Volume per atom, minimum direct gap and maximum zone-centre phonon frequency without LO shift for crystals of space group P-3m1

The table lists the volume per atom, minimum direct gap and maximum zone-centre phonon frequency without LO shift of 9 crystals of space group P-3m1, calculated with r2SCAN in VASP 6.6.1.

```
crystal,volume per atom (Å³),minimum direct gap (eV),"max. phonon at Γ, no LO shift (cm⁻¹)"
Sc3C2F,13.2,0.74,654
Sc3C2Cl,15.1,0.81,628
Sc3C2Br,15.9,0.88,614
Sc3C2I,17.1,0.95,586
CaBe2As2,17.7,1.74,478
Y2S3,23.5,2.50,309
La2TeS2,30.5,2.52,249
MgPb2TeSe2,28.1,1.24,214
Pb3Se2S,28.5,0.68,202
```

Crystals with a higher maximum zone-centre phonon frequency without LO shift mostly have a smaller volume per atom. Compare La2TeS2 and MgPb2TeSe2: the maximum zone-centre phonon frequency without LO shift of La2TeS2 is higher (249 cm⁻¹ against 214 cm⁻¹), while its volume per atom of 30.5 Å³ is larger than the 28.1 Å³ of MgPb2TeSe2. The series Sc3C2F 654 cm⁻¹, Sc3C2Cl 628 cm⁻¹, Sc3C2Br 614 cm⁻¹, Sc3C2I 586 cm⁻¹ shows the maximum zone-centre phonon frequency without LO shift decreasing with each heavier element of the group.